The table below lists the formation energy, density and volume per atom of 17 crystals that contain tantalum, calculated with r2SCAN in GPAW 26.7.0.

```
crystal        structure  formation energy (eV/atom)  density (g/cm³)  volume per atom (Å³)
TaWMo2C4            P3m1                     −0.2375            11.82                 10.62
Ta3WC4              Pmmm                     −0.4923            14.73                 10.92
HfTaNb2N4           P3m1                     −1.3678            11.29                 11.06
Ta2Al3C4        P6_3/mmc                     −0.3934             8.11                 11.16
Ta2CuO6         P4_2/mnm                     −2.5206             8.42                 11.43
TaNb2Cr3N6          P31m                     −0.7336             7.10                 11.83
TaSiC2             P-4m2                      0.1231             7.82                 12.38
Ta2VMoC2            P3m1                     −0.5327            11.55                 12.77
TaCu5RhMo           Amm2                      0.1429            10.88                 13.31
Ti2TaNbSi8            Pm                     −0.4359             5.64                 14.59
TaVP2                 C2                     −0.9186             8.31                 14.68
TaNbMoP3            Amm2                     −0.9330             8.30                 15.42
Ta2Ni             I4/mcm                     −0.2502            14.99                 15.53
TaP              WC type                     −1.0236            11.10                 15.85
Hf4TiTaNb2Si8       Cmmm                     −0.3898             8.54                 16.44
ZrTaZnPt            P4mm                     −0.3644            12.71                 17.39
TaS4              P4/mcc                     −0.6576             5.43                 18.91
```

TaCu5RhMo has the highest formation energy in the table, at 0.1429 eV/atom, and Ta2CuO6 the lowest, at −2.5206 eV/atom. No clear link between the density and the formation energy shows up in these results. With a density of 8.42 g/cm³, Ta2CuO6 is very close to TaVP2 at 8.31 g/cm³. In formation energy, however, the two are well apart, at −2.5206 eV/atom and −0.9186 eV/atom. Not every crystal here has necessarily been made. Calculations like these cannot tell which ones can be, and some exist only on paper.